Recorded below are the shear modulus and lattice parameter c of 14 crystals of the WC type. Every value was calculated with PBE using GPAW.

```
crystal  shear modulus (GPa)  c (Å)
ZnCd                      11   5.24
CdAu                      17   4.58
CdAg                      21   4.77
MgAl                      22   4.91
InP                       22   3.43
AgAu                      26   4.80
YTe                       35   4.04
ZrHf                      46   5.12
AuPt                      47   4.86
HfS                       95   3.45
CoRh                     111   4.20
NbP                      114   3.34
MoP                      135   3.19
WP                       141   3.21
```

On the whole, the shear modulus is lower where the lattice parameter c is larger. A departure from this is found for ZrHf and CdAu. Although the lattice parameter c of ZrHf is larger (5.12 Å versus 4.58 Å), its shear modulus is higher (46 GPa versus 17 GPa).